For this exercise we take 13 crystals that contain silver and tabulate their cohesive energies, values that were calculated with Hartree-Fock using VASP. The crystal structures used here had been relaxed beforehand with another method, r2SCAN. The mean atomic mass is fixed by the formula, so it is not among the calculated results.

```json
[
  {"crystal": "Ag3P", "structure": "R-3m", "mean atomic mass (u)": 88.6, "cohesive energy (eV/atom)": 1.0},
  {"crystal": "GaAgSe2", "structure": "P-4m2", "mean atomic mass (u)": 83.9, "cohesive energy (eV/atom)": 1.8},
  {"crystal": "AlAgSe2", "structure": "P3m1", "mean atomic mass (u)": 73.2, "cohesive energy (eV/atom)": 2.0},
  {"crystal": "AlAgSe2", "structure": "P-4m2", "mean atomic mass (u)": 73.2, "cohesive energy (eV/atom)": 2.2},
  {"crystal": "AgGaS2", "structure": "P3m1", "mean atomic mass (u)": 60.4, "cohesive energy (eV/atom)": 1.8},
  {"crystal": "AgAsN2", "structure": "I-42d", "mean atomic mass (u)": 52.7, "cohesive energy (eV/atom)": 1.0},
  {"crystal": "GaAgO2", "structure": "R-3m", "mean atomic mass (u)": 52.4, "cohesive energy (eV/atom)": 2.2},
  {"crystal": "GaAgO2", "structure": "P3m1", "mean atomic mass (u)": 52.4, "cohesive energy (eV/atom)": 2.2},
  {"crystal": "AlAgS2", "structure": "P3m1", "mean atomic mass (u)": 49.7, "cohesive energy (eV/atom)": 2.3},
  {"crystal": "AlAgO2", "structure": "R-3m", "mean atomic mass (u)": 41.7, "cohesive energy (eV/atom)": 3.2},
  {"crystal": "AgCSN", "structure": "R3m", "mean atomic mass (u)": 41.5, "cohesive energy (eV/atom)": 2.4},
  {"crystal": "AgGeBO4", "structure": "I-4", "mean atomic mass (u)": 36.5, "cohesive energy (eV/atom)": 3.3},
  {"crystal": "AgSiBO4", "structure": "I-4", "mean atomic mass (u)": 30.1, "cohesive energy (eV/atom)": 4.0}
]
```

As a rule, though not without exceptions, a higher cohesive energy goes together with a lower mean atomic mass in this table. A case that runs against it is AlAgSe2 (P3m1), whose cohesive energy of 2.0 eV/atom exceeds the 1.0 eV/atom of AgAsN2, while its mean atomic mass of 73.2 u is higher than the value for AgAsN2, 52.7 u. The 5 crystals that contain oxygen have a mean cohesive energy of 3.0 eV/atom, while the others average 1.8 eV/atom.